**Calculated density, lattice parameter a and formation energy of crystals of space group P3m1 that contain nitrogen**

Here we compare 8 crystals of space group P3m1 that contain nitrogen in terms of their density, lattice parameter a and formation energy. The values were computed with PBE+D3(BJ), using CP2K 2026.2. The mean atomic mass is not a result of the calculations. It follows directly from the chemical formula.

| crystal | density (g/cm³) | a (Å) | formation energy (eV/atom) | mean atomic mass (u) |
|---|---|---|---|---|
| GaInSbN | 6.0 | 3.91 | 0.1124 | 80.1 |
| In6PN5 | 6.3 | 3.65 | 0.0740 | 65.8 |
| ZnCdNCl | 4.7 | 3.74 | −0.1441 | 56.8 |
| ZnPbNCl | 5.8 | 3.61 | −0.2066 | 80.5 |
| AlIn2SbN2 | 6.2 | 3.28 | −0.2959 | 67.7 |
| AlGa3P2N2 | 4.4 | 3.49 | −0.3777 | 40.8 |
| Ga6PN5 | 5.6 | 3.30 | −0.3992 | 43.3 |
| Al6PN5 | 3.1 | 3.20 | −1.1838 | 21.9 |

Crystals with a higher formation energy mostly show a larger lattice parameter a too, even if a few do not follow this pattern. Compare In6PN5 with ZnCdNCl. Although In6PN5 has the higher formation energy (0.0740 eV/atom versus −0.1441 eV/atom), its lattice parameter a of 3.65 Å is smaller than that of ZnCdNCl, which is 3.74 Å. In the series Al6PN5 3.20 Å, Ga6PN5 3.30 Å, In6PN5 3.65 Å, only one element changes, moving down a group of the periodic table, and the lattice parameter a rises at every step.